# Computed formation energy and mean nearest-neighbour distance for a set of crystals that contain hydrogen

The table holds formation energy and mean nearest-neighbour distance for 7 crystals that contain hydrogen. The values come from MS2 calculations run in VASP 6.6.1.

| crystal | structure | formation energy (eV/atom) | mean nearest-neighbour distance (Å) |
|---|---|---|---|
| ThCo2H2 | P6/mmm | −0.2502 | 1.942 |
| ThCu2H2 | P6/mmm | −0.2649 | 2.052 |
| TiNb3H8 | Pm-3m | −0.3496 | 1.928 |
| ThNi2H2 | P6/mmm | −0.3636 | 1.891 |
| Ti3NbH8 | Pm-3m | −0.4898 | 1.917 |
| ThPd2H2 | P6/mmm | −0.4918 | 1.967 |
| SrH2 | fluorite | −0.6503 | 2.537 |

Knowing the mean nearest-neighbour distance of a crystal in this table says little about its formation energy. Compare ThCo2H2 and ThPd2H2: mean nearest-neighbour distance 1.942 Å and 1.967 Å, formation energy −0.2502 eV/atom and −0.4918 eV/atom. Similar in one, clearly apart in the other.